Using VASP with PBE+D3(BJ), the mean nearest-neighbour distance and band gap were calculated for each of 8 sheets that contain zirconium, and the table records the results.

<table>
<tr><th>crystal</th><th>form</th><th>mean nearest-neighbour distance (Å)</th><th>band gap (eV)</th></tr>
<tr><td>ZrHfTe2Se2</td><td>3 layers</td><td>2.74</td><td>0.00</td></tr>
<tr><td>ZrHfAs2Br2</td><td>single layer</td><td>2.68</td><td>0.00</td></tr>
<tr><td>ZrHfTeSe3</td><td>3 layers</td><td>2.70</td><td>0.00</td></tr>
<tr><td>ZrMo3Te5Se3</td><td>2 layers</td><td>2.65</td><td>0.00</td></tr>
<tr><td>ZrTiSeS5</td><td>single layer</td><td>2.34</td><td>0.56</td></tr>
<tr><td>ZrS2</td><td>parallel, S over a deeper S</td><td>2.56</td><td>1.00</td></tr>
<tr><td>ZrHfTeO3</td><td>single layer</td><td>2.18</td><td>1.03</td></tr>
<tr><td>ZrSnN2Cl2</td><td>2 layers</td><td>2.32</td><td>1.35</td></tr>
</table>

We split the table into the 4 crystals that contain selenium and the others. The mean band gap was 0.14 eV for the first group and 0.84 eV for the second. Crystals with a larger band gap mostly had a smaller mean nearest-neighbour distance, though the tendency was not strict. This did not hold for ZrS2 and ZrTiSeS5. Although the band gap was larger for ZrS2 (1.00 eV) than for ZrTiSeS5 (0.56 eV), the mean nearest-neighbour distance of ZrS2 (2.56 Å) was larger than that of ZrTiSeS5 (2.34 Å).